Summary of density and lattice parameter a for crystals of space group P4/nmm

Below are the density and lattice parameter a of 11 crystals of space group P4/nmm, as calculated using rVV10 in VASP. The mean atomic mass is derived from the formula, not from the calculations.

| crystal | density (g/cm³) | a (Å) | mean atomic mass (u) |
|---|---|---|---|
| HfSiS | 7.728 | 3.560 | 79.5 |
| ZrIn | 7.183 | 3.895 | 103.0 |
| Cu2Sb | 7.997 | 4.094 | 83.0 |
| GePbO2 | 7.228 | 3.873 | 78.0 |
| Fe2Sb | 8.267 | 3.831 | 77.8 |
| ZnO | 4.912 | 4.011 | 40.7 |
| FeTe | 6.795 | 3.666 | 91.7 |
| CdO | 7.227 | 4.264 | 64.2 |
| FeS | 4.451 | 3.619 | 44.0 |
| ZnSnO2 | 5.719 | 3.925 | 54.0 |
| TiAg | 7.331 | 2.931 | 77.9 |

No clear trend links mean atomic mass with lattice parameter a across these crystals. Fe2Sb and TiAg have nearly the same mean atomic mass (77.8 u and 77.9 u) but clearly different lattice parameters a (3.831 Å and 2.931 Å).

Splitting the table, the 4 crystals that contain oxygen give a mean lattice parameter a of 4.018 Å and the others 3.657 Å. The lattice parameter a ranges from 2.931 Å for TiAg to 4.264 Å for CdO.